**Crystals of space group Pmm2: calculated lattice parameter b, lattice parameter a and Grüneisen parameter**

Below are lattice parameter b, lattice parameter a and Grüneisen parameter of 6 crystals of space group Pmm2. They come from PBEsol calculations run in VASP 6.6.1.

| crystal | b (Å) | a (Å) | Grüneisen parameter at 300 K |
|---|---|---|---|
| CdHgTeSe | 4.475 | 4.473 | 0.4 |
| MgHgTeSe | 4.472 | 4.451 | 0.3 |
| ZnHgTeSe | 4.330 | 4.273 | 0.7 |
| ZnCdTeSe | 4.310 | 4.258 | 0.7 |
| BeCdTeSe | 4.110 | 4.022 | 0.8 |
| Ag3Sb | 4.683 | 3.153 | 3.0 |

Sorting by the lattice parameter a roughly sorts the crystals by the Grüneisen parameter in reverse. The tendency does not hold for CdHgTeSe and MgHgTeSe. CdHgTeSe has a larger lattice parameter a (4.473 Å vs. 4.451 Å). Its Grüneisen parameter is nonetheless larger (0.4 vs. 0.3). The largest Grüneisen parameter belongs to Ag3Sb. The smallest belongs to MgHgTeSe. The 3 crystals that contain mercury have a mean Grüneisen parameter of 0.5. The others average 1.5. Some of these crystals exist only on paper. Calculations like these cannot show which of them can be made.